For 8 point defects in crystals that contain molybdenum, the table lists the outward shift of the neighbours and defect formation energy as computed with PBE+D3(BJ). I ran all calculations in VASP 6.6.1.

```
crystal,crystal structure,defect,mean outward shift of neighbours (Å),defect formation energy (eV)
WMoS4,R3m,"W-on-Mo antisite, cell of 24 atoms",0.00,0.2
NbMoSe2S2,P3m1,"Mo-on-Nb antisite, cell of 24 atoms",-0.03,0.4
Mo4Se3S5,Cm,"Se-on-S antisite (site 4 of 5), cell of 24 atoms",0.02,0.5
TiMoSe2S2,P-6m2,"Se vacancy, cell of 23 atoms",-0.04,3.1
Mo2TeSe2S,P3m1,"Se vacancy (site 1 of 2), +1.6% biaxial strain in the (0001) plane, cell of 23 atoms",-0.05,3.3
NbW2MoSe8,Pmm2,"Se vacancy (site 1 of 4), cell of 23 atoms",-0.07,3.4
W3MoTe4S4,P3m1,"S-on-W antisite (site 2 of 3), cell of 36 atoms",0.08,3.6
Mo2Se3S,P3m1,"S-on-Mo antisite (next to 3 S and 3 Se), cell of 24 atoms",0.08,5.6
```

Within this table, the defect formation energy and the outward shift of the neighbours appear to be unrelated.

The energies I report are for neutral defects, where the exchanged atoms come from or go to the pure elements.